The table lists the change in volume per atom, distance to the site's neighbours and substitution energy of 7 point defects in crystals that contain phosphorus, calculated with PBE+D3(BJ) in CP2K 2026.2.

```
crystal	crystal structure	defect	change in volume (%)	mean distance to neighbours (Å)	substitution energy (eV)
Al2Ga2PN3	P3m1	S-doped, cell of 32 atoms	0.12	2.31	-0.444
Al4AsP3	R3m	S-doped, cell of 32 atoms	-1.31	2.43	-0.330
In3Sb2P	P3m1	Sn-doped, cell of 24 atoms	1.06	2.78	0.494
SnP	P-3m1	Bi-doped, cell of 36 atoms	0.77	2.75	0.609
AlGaInP3	P3m1	Cd-doped, cell of 36 atoms	0.94	2.55	1.452
GaIn2AsP2	P3m1	Pb-doped, cell of 24 atoms	3.77	2.74	1.511
Ga3In3As4P2	C222	C-doped, cell of 24 atoms	-3.80	2.14	2.996
```

The largest change in volume per atom in the table belongs to Pb-doped GaIn2AsP2, the smallest change in volume per atom to C-doped Ga3In3As4P2. As a tendency, the distance to the site's neighbours is larger in those crystals whose change in volume per atom is larger. The tendency does not hold for S-doped Al2Ga2PN3 and S-doped Al4AsP3. Although S-doped Al2Ga2PN3 has a larger change in volume per atom (0.12 %, compared with −1.31 %), its distance to the site's neighbours is smaller: 2.31 Å against 2.43 Å.

The defect energies apply to neutral defects, with atoms exchanged with the pure elements.